Calculated band gaps of crystals that contain nitrogen

The 6 crystals that contain nitrogen below are listed with their band gaps, computed by HSE06 in VASP. Crystal structures were relaxed beforehand with r2SCAN. The mean atomic mass is not a calculated result. It follows from the chemical formula.

| crystal | band gap (eV) | mean atomic mass (u) |
|---|---|---|
| Ag3SeNO3 (R3c) | 1.83 | 58 |
| ZnCd2C3N6 (C2/m) | 3.54 | 34 |
| Zr4CN (Cmmm) | 0.00 | 65 |
| GaIn2As2N (I-4m2) | 0.00 | 77 |
| MoN2 (P6_3/mmc) | 1.59 | 41 |
| ZrHf2W3N6 (P3) | 0.00 | 90 |

The table shows a broad inverse relation between band gap and mean atomic mass: a larger band gap usually accompanies a lower mean atomic mass. Counter to this, Ag3SeNO3 combines a larger band gap than MoN2 (1.83 eV against 1.59 eV) with a higher mean atomic mass (58 u against 41 u).